Calculations with PBE in the unnamed code were made for 8 point defects in crystals that contain cadmium, and the maximum gap near the Fermi level, distance to the site's neighbours and change in volume per atom obtained from them are listed below.

```json
[
  {"crystal": "CdCu2SnS4", "crystal structure": "I-42m", "defect": "Se-doped, cell of 32 atoms", "max. gap near the Fermi level (eV)": 0.59, "mean distance to neighbours (Å)": 2.540, "change in volume (%)": 0.95},
  {"crystal": "CdS", "crystal structure": "P6_3mc", "defect": "4.17% B", "max. gap near the Fermi level (eV)": 0.78, "mean distance to neighbours (Å)": 1.999, "change in volume (%)": -2.27},
  {"crystal": "Mg2ZnCd4HgTe8", "crystal structure": "Imm2", "defect": "12.5% Sb", "max. gap near the Fermi level (eV)": 0.34, "mean distance to neighbours (Å)": 2.771, "change in volume (%)": -0.29},
  {"crystal": "NbVZnCdO7", "crystal structure": "P1", "defect": "Bi-doped, cell of 44 atoms", "max. gap near the Fermi level (eV)": 2.51, "mean distance to neighbours (Å)": 2.365, "change in volume (%)": 1.17},
  {"crystal": "V2Cd2O7", "crystal structure": "C2/m", "defect": "F-doped, cell of 33 atoms", "max. gap near the Fermi level (eV)": 2.40, "mean distance to neighbours (Å)": 1.971, "change in volume (%)": -0.14},
  {"crystal": "MgZn3Cd2O6", "crystal structure": "C2", "defect": "25% Sb", "max. gap near the Fermi level (eV)": 0.97, "mean distance to neighbours (Å)": 2.164, "change in volume (%)": 1.77},
  {"crystal": "MgZnCdO3", "crystal structure": "P3m1", "defect": "In-doped, cell of 24 atoms", "max. gap near the Fermi level (eV)": 0.70, "mean distance to neighbours (Å)": 2.223, "change in volume (%)": 3.90},
  {"crystal": "MgCdPI", "crystal structure": "P3m1", "defect": "S-doped, −1% biaxial strain in the (0001) plane, cell of 36 atoms", "max. gap near the Fermi level (eV)": 0.45, "mean distance to neighbours (Å)": 2.540, "change in volume (%)": 0.36}
]
```

The distance to the site's neighbours and the maximum gap near the Fermi level largely ran against each other: a larger distance to the site's neighbours usually came with a smaller maximum gap near the Fermi level. One exception was Bi-doped NbVZnCdO7: its distance to the site's neighbours was larger than that of CdS with 4.17% B (2.365 Å against 1.999 Å), yet its maximum gap near the Fermi level, 2.51 eV, was larger than the 0.78 eV of CdS with 4.17% B. The distance to the site's neighbours ranged from 1.971 Å for F-doped V2Cd2O7 to 2.771 Å for Mg2ZnCd4HgTe8 with 12.5% Sb. The 4 crystals that contain oxygen had a mean distance to the site's neighbours of 2.181 Å, the others one of 2.462 Å.